This table contains 14 point defects in crystals that contain tellurium. Their substitution energy and density of states near the Fermi level were computed with PBE+D3(BJ) in GPAW.

```
crystal      crystal structure                                                                defect  substitution energy (eV)  DOS within 0.4 eV of the Fermi level (states/eV per atom)
TiMoTe2S2                 P3m1                                            Sn-doped, cell of 24 atoms                      3.21                                                      0.390
NbWTe2Se2                 P3m1                                            Sb-doped, cell of 24 atoms                      0.84                                                      0.457
PtTe                      R-3m                                            Au-doped, cell of 28 atoms                      0.60                                                      0.449
Sn2TeSeS2                 P3m1    Sb-doped, +1% biaxial strain in the (0001) plane, cell of 24 atoms                      0.60                                                      0.295
TiPd2Te4Se2               P3m1                                             P-doped, cell of 36 atoms                      0.56                                                      0.462
HfTe2                CdI2 type                                            Ti-doped, cell of 27 atoms                      0.47                                                      0.310
Hf2TeSe2S                 P3m1  Br-doped, +1.2% biaxial strain in the (0001) plane, cell of 24 atoms                      0.43                                                      0.261
PdPtTe2                    R3m                                            Bi-doped, cell of 28 atoms                      0.29                                                      0.471
TaMoTe2S2                P-6m2                                             W-doped, cell of 24 atoms                      0.16                                                      0.516
Sn2Te2SeS                 P3m1                                            Bi-doped, cell of 24 atoms                      0.09                                                      0.361
Pt3TeSe5                  P3m1                                            Sb-doped, cell of 36 atoms                      0.06                                                      0.316
Hf2Te2SeS                 P3m1                                            Cl-doped, cell of 24 atoms                     -0.10                                                      0.452
HfSiTe                  P4/nmm                                            Br-doped, cell of 24 atoms                     -0.45                                                      0.232
Hf2TeSe3                  P3m1                                            Cl-doped, cell of 24 atoms                     -0.81                                                      0.474
```

No clear relation between the substitution energy and the density of states near the Fermi level is apparent in this table.